**A table of crystals that contain palladium with their minimum optical phonon frequency, density of states near the Fermi level and Fermi velocity**

Here are 7 crystals that contain palladium together with their minimum optical phonon frequency, density of states near the Fermi level and Fermi velocity. These values are calculated, not measured: the method is vdW-DF-C09, and the program is SIESTA.

| crystal | structure | min. optical phonon at Γ (cm⁻¹) | DOS within 0.2 eV of the Fermi level (states/eV per atom) | mean Fermi velocity (×10⁵ m/s) |
|---|---|---|---|---|
| PdSi2 | fluorite | 245.0 | 0.3 | 8.298 |
| PdPt | P4/mmm | 142.9 | 1.8 | 3.294 |
| InAu2Pd | P4/mmm | 80.6 | 0.4 | 7.108 |
| FeNiPd2 | P2/m | 79.9 | 1.0 | 2.978 |
| PdBi2 | I4/mmm | 46.1 | 0.4 | 8.744 |
| PdAs2 | I4/mmm | 16.3 | 0.4 | 7.631 |
| PdP2 | I4/mmm | -229.9 | 0.5 | 5.357 |

Reading down the minimum optical phonon frequency column, PdSi2 has the highest value at 245.0 cm⁻¹, and PdP2 has the lowest at -229.9 cm⁻¹. Plotting density of states near the Fermi level against minimum optical phonon frequency for this table would show a scatter without a clear trend. Look at the signs in the phonon table. Any negative entry is how an imaginary frequency is written, and an imaginary frequency tells us the structure is not stable in this form.